**Calculated mean nearest-neighbour distance and density of crystals of four elements**

The table below lists the mean nearest-neighbour distance and density of 13 crystals of four elements, calculated with PBEsol in VASP. For clarity, the mean atomic mass is derived from the formula and is not a calculated result.

```json
[
  {"crystal": "Ga2In2Bi3Sb", "structure": "Pm", "mean nearest-neighbour distance (Å)": 2.9599, "mean atomic mass (u)": 139.72, "density (g/cm³)": 8.6},
  {"crystal": "CsSnI2Cl", "structure": "Pmmm", "mean nearest-neighbour distance (Å)": 3.1629, "mean atomic mass (u)": 108.17, "density (g/cm³)": 4.4},
  {"crystal": "HfTiNi2Si2", "structure": "P-4m2", "mean nearest-neighbour distance (Å)": 2.4242, "mean atomic mass (u)": 66.65, "density (g/cm³)": 7.5},
  {"crystal": "Zn2CdSeS2", "structure": "P3m1", "mean nearest-neighbour distance (Å)": 2.3632, "mean atomic mass (u)": 64.38, "density (g/cm³)": 4.8},
  {"crystal": "VPbNO2", "structure": "P4/mmm", "mean nearest-neighbour distance (Å)": 2.0755, "mean atomic mass (u)": 60.83, "density (g/cm³)": 8.9},
  {"crystal": "HfTiNb2Si8", "structure": "P2", "mean nearest-neighbour distance (Å)": 2.5574, "mean atomic mass (u)": 53.07, "density (g/cm³)": 6.0},
  {"crystal": "Ti2Nb2CN3", "structure": "Pmmm", "mean nearest-neighbour distance (Å)": 2.1483, "mean atomic mass (u)": 41.95, "density (g/cm³)": 6.9},
  {"crystal": "MgTi4ZnS8", "structure": "F-43m", "mean nearest-neighbour distance (Å)": 2.3506, "mean atomic mass (u)": 38.40, "density (g/cm³)": 3.5},
  {"crystal": "Sr2NiSO6", "structure": "I4/m", "mean nearest-neighbour distance (Å)": 1.9036, "mean atomic mass (u)": 36.20, "density (g/cm³)": 5.7},
  {"crystal": "Ga2SiGeO7", "structure": "Cm", "mean nearest-neighbour distance (Å)": 1.7328, "mean atomic mass (u)": 32.01, "density (g/cm³)": 4.9},
  {"crystal": "TiAlGa2O6", "structure": "R3", "mean nearest-neighbour distance (Å)": 1.9169, "mean atomic mass (u)": 31.03, "density (g/cm³)": 5.3},
  {"crystal": "Li2AlBS4", "structure": "I-4", "mean nearest-neighbour distance (Å)": 2.0982, "mean atomic mass (u)": 22.49, "density (g/cm³)": 2.2},
  {"crystal": "Al5BP2N4", "structure": "P3m1", "mean nearest-neighbour distance (Å)": 1.8917, "mean atomic mass (u)": 21.97, "density (g/cm³)": 3.0}
]
```

On the whole, the mean atomic mass follows the mean nearest-neighbour distance: where the mean nearest-neighbour distance is larger, the mean atomic mass is usually higher too. This does not hold for MgTi4ZnS8 and VPbNO2. Although the mean nearest-neighbour distance of MgTi4ZnS8 is larger (2.3506 Å compared with 2.0755 Å), its mean atomic mass is lower (38.40 u compared with 60.83 u). At the upper end of the mean nearest-neighbour distance values is CsSnI2Cl with 3.1629 Å. At the lower end is Ga2SiGeO7 with 1.7328 Å.